### Calculated ionisation energy and electron affinity of films that contain magnesium

We start with 7 films that contain magnesium. Their ionisation energy and electron affinity were calculated with HSEsol in VASP, and the table shows the results. Before these calculations, the structures had been relaxed with another method, HSE06.

```
crystal,crystal structure,film,ionisation energy (eV),electron affinity (eV)
MgSnPbSe3(11-20),P3m1,8.3 Å,5.212,3.35
MgCN2(11-20),P6_3/mmc,8.1 Å,5.964,1.67
Mg6Se5S(010),C2/m,17.2 Å,5.537,3.55
MgS(11-20),wurtzite,6.0 Å,6.880,2.65
Mg2Zn2HgSe5(100),I-4m2,8.3 Å,6.130,3.92
Sr2MgSb2(110),Cmc2_1,9.2 Å,3.374,2.16
Mg2ZnCdO4(11-20),P3m1,6.7 Å,6.489,3.51
```

Of all the crystals in the table, Mg2Zn2HgSe5(100) has the largest electron affinity, at 3.92 eV, and MgCN2(11-20) the smallest electron affinity, at 1.67 eV. We looked for a connection between electron affinity and ionisation energy in these data but found none that is clear. The 3 crystals that contain selenium have a mean electron affinity of 3.61 eV, while the rest average 2.50 eV.